**Table of outward shift of the neighbours and maximum shift of a host atom for point defects in crystals that contain scandium**

Listed are 15 point defects in crystals that contain scandium. For each, outward shift of the neighbours and maximum shift of a host atom were calculated with PBEsol, using VASP 6.6.1.

```json
[
  {"crystal": "Sc2ZnAl", "crystal structure": "Heusler", "defect": "Sc vacancy, cell of 31 atoms", "mean outward shift of neighbours (Å)": -0.19, "max. shift of a host atom (Å)": 0.19},
  {"crystal": "ScTe", "crystal structure": "P6_3/mmc", "defect": "Te vacancy (site 2 of 2), cell of 31 atoms", "mean outward shift of neighbours (Å)": -0.19, "max. shift of a host atom (Å)": 0.19},
  {"crystal": "ScGaIn2N4", "crystal structure": "P3m1", "defect": "Ga-on-Sc antisite, cell of 32 atoms", "mean outward shift of neighbours (Å)": -0.09, "max. shift of a host atom (Å)": 0.09},
  {"crystal": "ScInSb2Te6", "crystal structure": "–", "defect": "Te vacancy (site 6 of 6), sheet, cell of 19 atoms", "mean outward shift of neighbours (Å)": -0.09, "max. shift of a host atom (Å)": 0.25},
  {"crystal": "Y2Sc3N5", "crystal structure": "R-3m", "defect": "Sc-on-Y antisite, cell of 30 atoms", "mean outward shift of neighbours (Å)": -0.07, "max. shift of a host atom (Å)": 0.07},
  {"crystal": "ScInO3", "crystal structure": "R32", "defect": "Sc-on-In antisite, cell of 40 atoms", "mean outward shift of neighbours (Å)": -0.05, "max. shift of a host atom (Å)": 0.07},
  {"crystal": "Sc3C2F", "crystal structure": "P-3m1", "defect": "F vacancy, cell of 23 atoms", "mean outward shift of neighbours (Å)": 0.00, "max. shift of a host atom (Å)": 0.01},
  {"crystal": "Sc3GaN4", "crystal structure": "Pmmm", "defect": "N vacancy (site 2 of 3), cell of 31 atoms", "mean outward shift of neighbours (Å)": 0.06, "max. shift of a host atom (Å)": 0.09},
  {"crystal": "YSc3O6", "crystal structure": "R3", "defect": "Y-on-Sc antisite (site 3 of 3), cell of 40 atoms", "mean outward shift of neighbours (Å)": 0.08, "max. shift of a host atom (Å)": 0.09},
  {"crystal": "YSc2InN4", "crystal structure": "I-4m2", "defect": "In vacancy, cell of 31 atoms", "mean outward shift of neighbours (Å)": 0.11, "max. shift of a host atom (Å)": 0.11},
  {"crystal": "ScAlGa2O6", "crystal structure": "R3", "defect": "Sc vacancy, cell of 39 atoms", "mean outward shift of neighbours (Å)": 0.12, "max. shift of a host atom (Å)": 0.34},
  {"crystal": "Sc2CO", "crystal structure": "R-3m", "defect": "Sc vacancy, cell of 27 atoms", "mean outward shift of neighbours (Å)": 0.14, "max. shift of a host atom (Å)": 0.19},
  {"crystal": "Sc5InN6", "crystal structure": "P-3m1", "defect": "Sc vacancy (site 1 of 3), cell of 35 atoms", "mean outward shift of neighbours (Å)": 0.16, "max. shift of a host atom (Å)": 0.17},
  {"crystal": "Y2ScInN4", "crystal structure": "R3m", "defect": "Y vacancy (site 1 of 2), cell of 31 atoms", "mean outward shift of neighbours (Å)": 0.16, "max. shift of a host atom (Å)": 0.17},
  {"crystal": "ScAl3O6", "crystal structure": "R3", "defect": "Al vacancy (site 2 of 3), cell of 39 atoms", "mean outward shift of neighbours (Å)": 0.20, "max. shift of a host atom (Å)": 0.26}
]
```

The largest value of maximum shift of a host atom belongs to the Sc vacancy in ScAlGa2O6 (0.34 Å), the smallest to the F vacancy in Sc3C2F (0.01 Å). There is no evident relation between maximum shift of a host atom and outward shift of the neighbours among these crystals.